Poisson's ratio, maximum zone-centre phonon frequency without LO shift and mean nearest-neighbour distance of crystals that contain zinc

This table contains calculated values of Poisson's ratio, maximum zone-centre phonon frequency without LO shift and mean nearest-neighbour distance for 11 crystals that contain zinc. The calculations used MACE-MPA-0 and were carried out in MACE.

```
crystal,Poisson's ratio,"max. phonon at Γ, no LO shift (cm⁻¹)",mean nearest-neighbour distance (Å)
Zn3HgTe2Se2 (Pm),0.311,193.6,2.58
ScZn5 (P6/mmm),0.230,266.0,2.63
La2ZnGaNi8 (P-6m2),0.316,278.9,2.53
Zn2CdHgS4 (P3m1),0.339,308.3,2.43
Li6ZnCl8 (Fm-3m),0.268,386.4,2.54
Zn3CuO4 (Amm2),0.385,499.0,1.99
Mg4Zn3O7 (C2/m),0.268,544.4,2.13
Mg2ZnHgO4 (Amm2),0.368,555.2,2.01
Mg3ZnO4 (R-3m),0.254,578.5,2.13
Mg2ZnHg3O6 (C2/m),0.358,626.3,2.04
MgHfZnSiO6 (R3),0.295,679.4,1.89
```

Crystals with a higher maximum zone-centre phonon frequency without LO shift mostly have a smaller mean nearest-neighbour distance. Mg3ZnO4 and Zn3CuO4 deviate from this tendency. Mg3ZnO4 has the higher maximum zone-centre phonon frequency without LO shift of the two (578.5 cm⁻¹ against 499.0 cm⁻¹), yet its mean nearest-neighbour distance is larger than that of Zn3CuO4 (2.13 Å against 1.99 Å). The largest value of maximum zone-centre phonon frequency without LO shift is found for MgHfZnSiO6, the smallest for Zn3HgTe2Se2. The two values are 679.4 cm⁻¹ and 193.6 cm⁻¹.

Synthesizability is outside the scope of these calculations, and some of the crystals exist only on paper.